### Crystals of two elements: degree of spin polarisation near the Fermi level, net spin moment per atom and density of states near the Fermi level

The table lists the degree of spin polarisation near the Fermi level, net spin moment per atom and density of states near the Fermi level of 9 crystals of two elements. The values were calculated with AM05 in VASP. All structures were first relaxed with PBEsol. The values were then calculated on these structures. The mean atomic mass comes from the formula alone, not from the calculations.

| crystal | mean atomic mass (u) | degree of spin polarisation (%) | net moment per atom (μB) | DOS within 0.2 eV of the Fermi level (states/eV per atom) |
|---|---|---|---|---|
| V3Al (Pm-3n) | 45 | 0.9 | 0.21 | 1.8 |
| Fe4Ni3 (I4mm) | 57 | 29.2 | 1.64 | 0.8 |
| Ni7Pd (Fm-3m) | 65 | 79.9 | 0.60 | 1.7 |
| Fe3Sn (P6_3/mmc) | 72 | 10.9 | 1.65 | 0.7 |
| CoRh (Amm2) | 81 | 13.8 | 1.02 | 1.5 |
| Co3Ir (Pmm2) | 92 | 7.6 | 1.19 | 1.2 |
| HfCo2 (cubic Laves) | 99 | 4.1 | 0.19 | 1.3 |
| Fe2Pb (P6_3/mmc) | 106 | 64.8 | 1.53 | 1.0 |
| Co3Pt2 (P-3m1) | 113 | 38.5 | 1.08 | 1.0 |

The smallest net spin moment per atom is found for HfCo2, with 0.19 μB. The largest is found for Fe3Sn, with 1.65 μB. The table shows a tendency. The higher the density of states near the Fermi level, the smaller the net spin moment per atom, in most cases. Ni7Pd goes against this tendency when set beside HfCo2. Its density of states near the Fermi level is higher (1.7 states/eV per atom against 1.3 states/eV per atom). Its net spin moment per atom is larger (0.60 μB against 0.19 μB). The table holds 3 crystals that contain iron. The mean net spin moment per atom is 1.61 μB for these and 0.71 μB for the rest.